This table holds the calculated lattice parameter a and net spin moment per atom of 6 crystals of space group F-43m that contain oxygen. The calculations were done in VASP 6.6.1 at the PBE+U level.

| crystal | a (Å) | net moment per atom (μB) |
|---|---|---|
| ZnCo5O8 | 8.144 | 0.2 |
| Mn5ZnO8 | 8.651 | 1.5 |
| ZnCr4CuO8 | 8.472 | 0.8 |
| Mn4FeCoO8 | 8.585 | 0.6 |
| Mn4ZnCoO8 | 8.572 | 0.9 |
| CrNi4GeO8 | 8.322 | 0.4 |

- Crystals with a larger lattice parameter a mostly have a larger net spin moment per atom as well.
- An exception: Mn4FeCoO8 has a lattice parameter a of 8.585 Å and ZnCr4CuO8 one of 8.472 Å, so the lattice parameter a of Mn4FeCoO8 is larger. Even so, the net spin moment per atom of Mn4FeCoO8 (0.6 μB) is smaller than that of ZnCr4CuO8 (0.8 μB).
- If you take only the 3 crystals that contain manganese, the mean net spin moment per atom is 1.0 μB, compared with 0.5 μB for the rest.

These calculations say nothing about whether every crystal here can be made, and some are known only on paper.